# The band gap, density of states near the Fermi level and formation energy of crystals that contain bismuth

The table below lists the band gap, density of states near the Fermi level and formation energy of 12 crystals that contain bismuth, which I calculated with rev-vdW-DF2 in VASP 6.6.1.

| crystal | structure | band gap (eV) | DOS within 0.2 eV of the Fermi level (states/eV per atom) | formation energy (eV/atom) |
|---|---|---|---|---|
| AlBiSb2Te6 | R3m | 0.000 | 0.1 | -0.200 |
| GeSnBi2S5 | R3m | 0.000 | 0.1 | -0.422 |
| GaBiSb2Te6 | R3m | 0.000 | 0.2 | -0.150 |
| ScGe2BiSe5 | P3m1 | 0.000 | 0.2 | -0.643 |
| Ga2BiBr | P-6m2 | 0.000 | 0.3 | -0.210 |
| GaGe2BiTe5 | R3m | 0.000 | 0.3 | -0.137 |
| GaBBiAs | R3m | 0.000 | 0.4 | 0.222 |
| GaGe2BiTe5 | P3m1 | 0.000 | 0.4 | -0.139 |
| InCuBi | I4mm | 0.000 | 0.4 | 0.164 |
| Cr2BiIBr2 | Pmm2 | 0.000 | 0.5 | -0.357 |
| FeBiSO2 | Pmm2 | 0.000 | 0.5 | -0.770 |
| CoBiS3 | P4mm | 0.000 | 0.7 | -0.292 |

At one end of the range in formation energy stands GaBBiAs with 0.222 eV/atom, at the other FeBiSO2 with -0.770 eV/atom. Knowing the formation energy of a crystal in this table tells us little about its density of states near the Fermi level. The mean formation energy is -0.495 eV/atom for the 3 crystals that contain sulfur and -0.161 eV/atom for all others.